We ran PBEsol calculations in VASP 6.6.1 on 8 crystals that contain indium and collected their density and volume per atom in the table below.

| crystal | structure | density (g/cm³) | volume per atom (Å³) |
|---|---|---|---|
| Cs2AlInBr4Cl2 | I4/mmm | 4.02 | 33.0 |
| In3SbAs2 | I-4m2 | 5.62 | 30.3 |
| Li2In4Bi2SeS3 | C2 | 5.40 | 27.3 |
| In2Cu2Te3S | C2 | 5.90 | 27.1 |
| Zn2In2Se3S | P4/mmm | 6.31 | 20.7 |
| In2Cd4AgIr | R3m | 10.59 | 19.2 |
| Sc5In2N7 | I4/mmm | 5.64 | 11.6 |
| Nb3InN4 | Pm-3m | 8.43 | 11.1 |

The volume per atom ranges from 11.1 Å³ for Nb3InN4 up to 33.0 Å³ for Cs2AlInBr4Cl2. Crystals with a larger volume per atom tend to have a lower density, though this is a tendency and not a strict rule. For Zn2In2Se3S and Sc5In2N7 the rule breaks down. The volume per atom is 20.7 Å³ for Zn2In2Se3S and 11.6 Å³ for Sc5In2N7, while the density is 6.31 g/cm³ for Zn2In2Se3S and 5.64 g/cm³ for Sc5In2N7, so the density of Zn2In2Se3S is higher. The higher density of Zn2In2Se3S compared with Sc5In2N7, despite its larger volume per atom, comes from its heavier atoms: 78.7 u on average against 39.5 u. Density is the mean atomic mass divided by the volume per atom, so nothing else is needed to explain it.